Here we compare 13 nickel-doped crystals that contain oxygen. We calculate their gap between filled and empty levels and substitution energy with PBEsol, using Quantum ESPRESSO 7.5.

| crystal | crystal structure | defect | gap between filled and empty levels (eV) | substitution energy (eV) |
|---|---|---|---|---|
| Li2TaNbO6 | R3 | Ni-doped, cell of 40 atoms | 0.000 | 4.2 |
| ZnGa4CdO8 | F-43m | Ni-doped, cell of 28 atoms | 0.000 | 3.1 |
| Cu2O | Pn-3m | Ni-doped, cell of 24 atoms | 0.000 | 0.5 |
| MgZnCdO3 | Cm | Ni-doped, cell of 36 atoms | 0.000 | 2.4 |
| Rh2O3 | R-3c | Ni-doped, cell of 40 atoms | 0.000 | −0.3 |
| MgZnO2 | P3m1 | Ni-doped, cell of 36 atoms | 0.000 | 2.6 |
| Li3AlGa2O6 | C2/m | Ni-doped, cell of 48 atoms | 0.103 | 4.9 |
| CoH4Cl2O2 | C2/m | Ni-doped, cell of 36 atoms | 0.212 | 0.0 |
| BaSrTi2O6 | P4mm | Ni-doped, cell of 40 atoms | 0.261 | 8.3 |
| SrTiO3 | I4/mcm | Ni-doped, cell of 40 atoms | 0.381 | 8.0 |
| BaSnO3 | cubic perovskite | Ni-doped, cell of 35 atoms | 0.725 | 4.4 |
| Sr2HfTiO6 | I4/m | Ni-doped, cell of 40 atoms | 0.730 | 8.0 |
| ZrO2 | P2_1/c | Ni-doped, cell of 24 atoms | 1.015 | 10.1 |

- The gap between filled and empty levels and the substitution energy mostly go up together in this table.
- Compare Ni-doped CoH4Cl2O2 and Ni-doped Li2TaNbO6. The gap between filled and empty levels of Ni-doped CoH4Cl2O2 is larger, 0.212 eV against 0.000 eV, but its substitution energy is lower: 0.0 eV against 4.2 eV.
- On average, the gap between filled and empty levels is 0.000 eV for the 3 crystals that contain zinc and 0.343 eV for the others.

We treat the defects as neutral and take the pure elements as the source and sink of exchanged atoms.